Crystals that contain hafnium: minimum direct gaps

Here are 14 crystals that contain hafnium with their minimum direct gaps. The values come from WC calculations run in SIESTA. Before these calculations, the structures had been relaxed with PBEsol. The mean atomic mass column isn't a calculated result. It follows directly from the formula.

| crystal | mean atomic mass (u) | minimum direct gap (eV) |
|---|---|---|
| BaLa2HfO6 (P2_1/c) | 69 | 3.753 |
| HfWO5 (Pm) | 63 | 0.601 |
| Hf3Ge3N8 (P-6) | 62 | 1.472 |
| Hf3GeO8 (C2) | 61 | 5.054 |
| HfSnO4 (P-4m2) | 60 | 1.906 |
| HfSnO4 (Pnc2) | 60 | 2.888 |
| SrCaHf2O6 (Pmm2) | 58 | 3.831 |
| Sr2HfSnO6 (I4/m) | 57 | 4.086 |
| ZrHfO4 (P2_1) | 56 | 3.663 |
| Sr2ZrHfO6 (Pmm2) | 54 | 3.742 |
| BaHfAl2O6 (I-42m) | 47 | 3.417 |
| SrHfAl2O6 (I-42m) | 42 | 3.220 |
| CaHfAl2O6 (I-42m) | 37 | 3.094 |
| MgHfAl2O6 (I-42m) | 35 | 3.018 |

Minimum direct gap and mean atomic mass show no clear connection in this set of crystals. Here one element moves down its group (MgHfAl2O6 3.018 eV, CaHfAl2O6 3.094 eV, SrHfAl2O6 3.220 eV, BaHfAl2O6 3.417 eV), and the minimum direct gap keeps rising.